### Calculated shortest interatomic distance and band gap for crystals of two elements

Below, the shortest interatomic distance and band gap of 13 crystals of two elements are shown. These values were obtained from r2SCAN+rVV10 calculations in the unnamed code. The mean atomic mass is fixed by the formula. It is not obtained from the calculations.

```
crystal    structure  shortest distance (Å)  mean atomic mass (u)  band gap (eV)
NiI2            R-3m                  2.737                104.16            0.9
Sb2Te3   tetradymite                  3.001                125.26            0.3
Tl2S           P-3m1                  2.914                146.94            0.0
BaH2           P-3m1                  2.577                 46.45            1.1
TiS2       CdI2 type                  2.419                 37.33            0.1
Sr2C           P-3m1                  2.724                 62.42            0.0
SnO             Cmce                  2.136                 67.35            1.6
PbO2       CdI2 type                  2.205                 79.73            0.5
BN              Fmm2                  1.443                 12.41            3.9
Li2O           P-3m1                  1.896                  9.96            2.4
PbO             Pbcm                  2.226                111.60            2.5
HfS2       CdI2 type                  2.542                 80.87            1.3
PtSe2      CdI2 type                  2.516                117.67            0.0
```

A tendency is seen between shortest interatomic distance and band gap. Where the shortest interatomic distance is larger, the band gap is mostly smaller. One exception is NiI2 compared with PtSe2: NiI2 has the larger shortest interatomic distance of the two (2.737 Å against 2.516 Å), yet its band gap is larger (0.9 eV against 0.0 eV). Nearly equal shortest interatomic distance does not mean equal band gap here. PbO2 has 2.205 Å and 0.5 eV. PbO has 2.226 Å and 2.5 eV.